# The density and formation energy of crystals that contain tungsten

The table below holds the density and formation energy of 9 crystals that contain tungsten. All values were calculated with AM05 in SIESTA.

| crystal | structure | density (g/cm³) | formation energy (eV/atom) |
|---|---|---|---|
| W5Te8 | C2/m | 10.58 | 0.18 |
| NbWCN | P3m1 | 11.89 | -0.57 |
| Au3W | Fm-3m | 19.46 | 0.54 |
| NbWO4 | Cmmm | 8.31 | -2.23 |
| Ta3WSi2 | C2 | 14.06 | -0.53 |
| W2MoN3 | P3m1 | 12.14 | -0.36 |
| AuW3 | Fm-3m | 19.38 | 0.55 |
| WO2 | rutile | 10.87 | -1.89 |
| Al2W2SO7 | Imm2 | 7.05 | -2.02 |

On the whole, the formation energy rises with the density, though not in every case. The tendency does not hold for NbWCN and W5Te8: the density of NbWCN is higher (11.89 g/cm³ against 10.58 g/cm³), but its formation energy, -0.57 eV/atom, is lower than that of W5Te8, 0.18 eV/atom. The formation energy ranges from -2.23 eV/atom for NbWO4 to 0.55 eV/atom for AuW3. The 3 crystals that contain oxygen have a mean formation energy of -2.05 eV/atom, the others one of -0.03 eV/atom.